### Defect formation energy and maximum gap near the Fermi level of point defects in crystals that contain tellurium

The defect formation energy and maximum gap near the Fermi level were calculated for 11 point defects in crystals that contain tellurium. The method is PBEsol. The program is GPAW 26.7.0.

| crystal | crystal structure | defect | defect formation energy (eV) | max. gap near the Fermi level (eV) |
|---|---|---|---|---|
| CaMgTe2 | P3m1 | Ca vacancy, +1.2% biaxial strain in the (0001) plane, cell of 35 atoms | 4.764 | 1.006 |
| KLiTe | P4/nmm | Li-on-Te antisite, +1.5% biaxial strain in the (001) plane, cell of 24 atoms | 4.629 | 0.597 |
| Zn2TeS | P3m1 | Te vacancy (site 3 of 3), cell of 35 atoms | 2.529 | 0.290 |
| Mn2TeSe | R-3m | Te vacancy, cell of 27 atoms | 2.281 | 0.315 |
| HfTeSe | – | Te vacancy, sheet, cell of 35 atoms | 2.219 | 0.355 |
| K2Ag2TeSe | P4mm | K vacancy (next to 4 Ag, 4 Se and 1 Te), cell of 23 atoms | 1.996 | 0.629 |
| SnPb4Te3S2 | R-3m | S-on-Pb antisite (next to 6 Te), cell of 30 atoms | 1.915 | 0.262 |
| Pb3Te2S | I4/mmm | Pb vacancy (next to 1 S and 5 Te), cell of 29 atoms | 1.721 | 0.422 |
| AlAgSnTe4 | I-4 | Te vacancy, cell of 34 atoms | 1.550 | 0.361 |
| CrGeTe3 | – | Te-on-Cr antisite, sheet, cell of 30 atoms | 1.100 | 0.411 |
| BiSbTe3 | – | Bi-on-Sb antisite, sheet, cell of 20 atoms | -0.240 | 0.847 |

The maximum gap near the Fermi level is largest for the Ca vacancy in CaMgTe2 (1.006 eV) and smallest for the S-on-Pb antisite in SnPb4Te3S2 (0.262 eV). The maximum gap near the Fermi level varies without a clear pattern as the defect formation energy changes. Among the crystals, 3 contain sulfur. On average, their maximum gap near the Fermi level is 0.325 eV. The remaining crystals average 0.565 eV.

We treat neutral defects only. The energies assume exchange of atoms with the pure elements.